Table of work function, surface energy and mean nearest-neighbour distance for films with (001) faces that contain tin

The table lists the work function, surface energy and mean nearest-neighbour distance of 10 films with (001) faces that contain tin. All values were calculated with PBE in VASP.

| crystal | crystal structure | film | work function (eV) | surface energy (J/m²) | mean nearest-neighbour distance (Å) |
|---|---|---|---|---|---|
| SnSb(001) | rock salt | 15.5 Å | 4.2 | 0.27 | 3.00 |
| Sn(001) | I4_1/amd | 12.9 Å | 4.2 | 0.36 | 3.08 |
| AuSn4(001) | Ccce | 13.3 Å | 4.2 | 0.44 | 2.84 |
| Ag3Sn(001) | Pmmn | 15.8 Å | 4.2 | 0.56 | 2.95 |
| CuAuSn(001) | I4/mmm | 19.2 Å | 4.5 | 0.61 | 2.74 |
| Ca2Sn(001) | Pnma | 4.8 Å | 2.4 | 0.79 | 3.12 |
| Ni3CuSn2(001) | Immm | 6.4 Å | 4.4 | 0.79 | 2.56 |
| Ni3Sn4(001) | C2/m | 5.1 Å | 4.3 | 0.80 | 2.56 |
| Ni3Cu2Sn2(001) | C2/m | 9.7 Å | 4.2 | 1.05 | 2.45 |
| SnO2(001) | I4_1/amd | 5.2 Å | 6.3 | 1.37 | 2.09 |

There is a trend in the table. Crystals with a larger mean nearest-neighbour distance tend to have a lower surface energy. The trend does not hold for Ca2Sn(001) and AuSn4(001). Ca2Sn(001) has a mean nearest-neighbour distance of 3.12 Å and AuSn4(001) one of 2.84 Å. Still, the surface energy of Ca2Sn(001) is higher: 0.79 J/m² against 0.44 J/m². The highest surface energy belongs to SnO2(001), with 1.37 J/m². The lowest surface energy belongs to SnSb(001), with 0.27 J/m².